The density and density of states near the Fermi level shown for the following 13 crystals that contain iridium were obtained by calculation, with PBEsol as the method and CP2K as the code.

```
crystal      structure  density (g/cm³)  DOS within 0.2 eV of the Fermi level (states/eV per atom)
Ta3NbIr4        I4/mmm           18.687                                                      0.747
TiIr3       Cu3Au type           18.419                                                      0.666
IrRu             P-3m1           17.762                                                      0.843
TaCoIrRu          Pmmm           16.276                                                      0.869
IrRu3            P-6m2           15.197                                                      0.745
IrRuGe        P6_3/mmc           14.345                                                      0.695
Ag3Ir            P-6m2           13.379                                                      0.688
PtIrSiGe        Pmn2_1           13.264                                                      0.144
Ir4Si3Ge            Pm           13.240                                                      0.494
IrSi              Pnma           12.986                                                      0.392
Ir3RuSi3Ge          R3           12.832                                                      0.560
IrO2            rutile           11.814                                                      0.467
V3Ir             Pm-3n           10.796                                                      0.652
```

Crystals with a higher density tend to have a higher density of states near the Fermi level as well. Compare PtIrSiGe with V3Ir: the density is 13.264 g/cm³ for PtIrSiGe and 10.796 g/cm³ for V3Ir, so PtIrSiGe has the higher density. Its density of states near the Fermi level, however, is lower, 0.144 states/eV per atom against 0.652 states/eV per atom. Taking only the 4 crystals that contain silicon, the density of states near the Fermi level averages 0.398 states/eV per atom. The remaining crystals average 0.708 states/eV per atom.